This section reports the change in volume per atom, substitution energy, maximum gap near the Fermi level and distance to the site's neighbours of 9 point defects in crystals that contain nitrogen. The values were computed at the r2SCAN+D3(BJ) level using the unnamed code.

```
crystal   crystal structure                                                                defect  change in volume (%)  substitution energy (eV)  max. gap near the Fermi level (eV)  mean distance to neighbours (Å)
AlN                wurtzite                                            Sb-doped, cell of 72 atoms                 1.663                      7.29                                 2.5                            2.227
AgBC4N4               P-43m                                            As-doped, cell of 40 atoms                 2.951                      2.31                                 3.8                            1.645
YSc2InN4              I-4m2  Zn-doped, −0.75% biaxial strain in the (001) plane, cell of 40 atoms                -0.125                      1.29                                 1.1                            2.340
YN                rock salt                                            Se-doped, cell of 54 atoms                 2.052                      1.39                                 0.6                            2.650
Sc7InN8                C2/m                                             Y-doped, cell of 48 atoms                 1.253                      0.86                                 0.7                            2.321
Ga3AlN4                P3m1                                             S-doped, cell of 32 atoms                 4.362                      2.90                                 2.2                            2.271
Y3Sc4N7                 R3m                                            Sr-doped, cell of 42 atoms                 1.002                      3.99                                 0.5                            2.517
Hf3Ge3N8               Imm2                                             O-doped, cell of 28 atoms                 0.372                     -2.27                                 1.2                            2.133
GaN             zinc blende                                            Ru-doped, cell of 32 atoms                 1.090                      4.95                                 1.2                            2.011
```

The maximum gap near the Fermi level ranges from 0.5 eV for Sr-doped Y3Sc4N7 to 3.8 eV for As-doped AgBC4N4. In general, the distance to the site's neighbours falls as the maximum gap near the Fermi level rises, though not in every case. Sb-doped AlN and Ru-doped GaN run against this tendency. Sb-doped AlN has the larger maximum gap near the Fermi level (2.5 eV against 1.2 eV), yet its distance to the site's neighbours is larger (2.227 Å against 2.011 Å). A mean maximum gap near the Fermi level of 0.7 eV is found for the 3 crystals that contain yttrium. The rest of the table gives a mean of 1.9 eV.

The defects are neutral. Their energies refer to atoms exchanged with the pure elements.